The table below lists the volume per atom, Young's modulus, Poisson's ratio and Debye temperature of 14 crystals of four elements, which I calculated with SevenNet-0 in SevenNet 0.13.0.

| crystal | volume per atom (Å³) | Young's modulus (GPa) | Poisson's ratio | elastic Debye temperature (K) |
|---|---|---|---|---|
| Ge3SnPb3C (Cm) | 28.92 | 20.4 | 0.4251 | 111.8 |
| RbKHfCl6 (F-43m) | 30.39 | 10.4 | 0.3262 | 119.7 |
| ZnGaAgSe3 (Cm) | 25.16 | 39.2 | 0.3665 | 188.7 |
| Ba2SiN2Cl2 (C2/m) | 26.64 | 27.8 | 0.3267 | 191.3 |
| Cd2SiGeAs4 (I-4) | 25.69 | 41.0 | 0.3714 | 195.8 |
| Al2Ga2Sb3As (Cm) | 28.29 | 49.6 | 0.3284 | 219.5 |
| AlGaIn3P5 (Imm2) | 24.02 | 75.1 | 0.3062 | 304.7 |
| ZrTa2NiSi4 (Pm) | 15.81 | 125.3 | 0.3564 | 316.9 |
| Ba2NaRuO6 (Fm-3m) | 14.61 | 91.5 | 0.3008 | 340.3 |
| CdCoSn2O6 (R3) | 12.62 | 107.7 | 0.3702 | 350.8 |
| Al4SbAsP2 (P-42m) | 23.28 | 82.2 | 0.3168 | 360.8 |
| Al12Sb2AsP9 (Cm) | 22.16 | 83.2 | 0.3225 | 392.6 |
| Mg3CdH6F2 (Amm2) | 11.38 | 59.2 | 0.2303 | 430.7 |
| Al2Ga2SnO8 (C2/m) | 11.32 | 179.9 | 0.2925 | 554.0 |

Of the crystals in the table, Ge3SnPb3C has the highest Poisson's ratio (0.4251) and Mg3CdH6F2 the lowest (0.2303). If I compare two crystals from the table, the one with the higher Poisson's ratio more often than not has the lower Debye temperature. Compare CdCoSn2O6 and RbKHfCl6. The Poisson's ratio is 0.3702 for CdCoSn2O6 and 0.3262 for RbKHfCl6, the Debye temperature 350.8 K and 119.7 K. Here the crystal with the higher Poisson's ratio has the higher Debye temperature, contrary to the trend. Here is another case that does not fit. Compared with Ba2NaRuO6, Al12Sb2AsP9 has the higher Poisson's ratio, 0.3225 against 0.3008, and still its Debye temperature is higher: 392.6 K as opposed to 340.3 K. For Ba2SiN2Cl2 and Al12Sb2AsP9 the Poisson's ratio is nearly the same, 0.3267 and 0.3225, whereas the Debye temperature is clearly different, 191.3 K and 392.6 K.